Below you will find 14 crystals that contain indium with their elastic constant C44 and band gap, all of them computed with LDA in CP2K.

| crystal | C44 (GPa) | band gap (eV) |
|---|---|---|
| AlIn2P3 (P3m1) | 33.18 | 1.133 |
| In2PBr (R3m) | 4.91 | 1.086 |
| Al2InAs3 (I-4m2) | 47.73 | 1.078 |
| AlGaInP3 (P3m1) | 39.27 | 1.016 |
| AlIn2AsP2 (P3m1) | 31.43 | 0.620 |
| GaInS3 (R32) | 22.08 | 0.297 |
| In4AsP3 (I-42m) | 43.23 | 0.272 |
| GaIn3Se4 (P3m1) | 7.95 | 0.245 |
| InSe (P-6m2) | 10.17 | 0.188 |
| Ga3InTe4 (P3m1) | 9.25 | 0.000 |
| CuInS2 (P-4m2) | 37.52 | 0.000 |
| AlIn2Sb2N (I-4m2) | 27.68 | 0.000 |
| Ga2InBi2P (I-4m2) | 27.92 | 0.000 |
| InTlS2 (P6_3/mmc) | 28.25 | 0.000 |

Compare In2PBr and Al2InAs3. Their band gaps are 1.086 eV and 1.078 eV, nearly equal, but their elastic constants C44 are 4.91 GPa and 47.73 GPa. The elastic constant C44 does not follow the band gap in any obvious pattern here. For the 5 crystals that contain aluminium, the average band gap is 0.769 eV. For all the others it is 0.232 eV.